The table lists the work function and mean nearest-neighbour distance of 8 films that contain lead. All values were calculated with LDA in GPAW.

| crystal | crystal structure | film | work function (eV) | mean nearest-neighbour distance (Å) |
|---|---|---|---|---|
| Tl3Pb(0001) | P6_3/mmc | 8.4 Å | 3.985 | 3.297 |
| TlPb(11-20) | R-3m | 5.1 Å | 4.183 | 3.279 |
| Na3Pb2(010) | Cmmm | 10.6 Å | 3.226 | 3.188 |
| PbSe(110) | rock salt | 19.2 Å | 4.607 | 2.923 |
| Cd2Pb3S5(001) | – | 15 Å, Cd at the surface | 5.271 | 2.721 |
| TaPbSe2(11-20) | P-6m2 | 10.2 Å | 4.314 | 2.626 |
| Zn2Pb3S5(001) | – | 15 Å, Zn at the surface | 5.652 | 2.580 |
| Pt4Si2GePb(100) | – | 7 Å, Pb at the surface | 4.675 | 2.424 |

In most cases, a larger work function goes with a smaller mean nearest-neighbour distance. Exceptions may occur. Against this tendency, the mean nearest-neighbour distance of Tl3Pb(0001) (3.297 Å) is larger than that of Na3Pb2(010) (3.188 Å), although Tl3Pb(0001) has a larger work function (3.985 eV against 3.226 eV). The mean nearest-neighbour distance ranges from 2.424 Å for Pt4Si2GePb(100) to 3.297 Å for Tl3Pb(0001).